For 6 films with (010) faces, the ionisation energy, minimum direct gap and electron affinity were calculated with HSE06, using VASP. The results are given in the table below. The calculations were performed on crystal structures previously relaxed with PBEsol.

```
crystal           crystal structure    film  ionisation energy (eV)  minimum direct gap (eV)  electron affinity (eV)
Mg5ZnO6(010)                   Cmmm   6.3 Å                     5.5                    4.751                     1.7
AlBN2(010)                   Pmc2_1  10.0 Å                     6.0                    3.204                     2.9
TiO2(010)                      Pnma   5.6 Å                     8.9                    5.113                     3.8
Al6As5P(010)                     Cm  12.0 Å                     5.9                    2.204                     4.2
Sc2Sb2Te5Se(010)                 Cm   6.0 Å                     5.3                    0.938                     4.3
AlIn4Sb3As2(010)                 Cm   6.7 Å                     5.2                    1.140                     4.4
```

At the upper end of the electron affinity values is AlIn4Sb3As2(010), with 4.4 eV. At the lower end is Mg5ZnO6(010), with 1.7 eV. The minimum direct gap and the electron affinity mostly move in opposite directions. A crystal with a larger minimum direct gap usually has a smaller electron affinity. Comparing TiO2(010) with Mg5ZnO6(010) shows an exception. The minimum direct gap of TiO2(010) is larger (5.113 eV against 4.751 eV), while its electron affinity is larger (3.8 eV against 1.7 eV).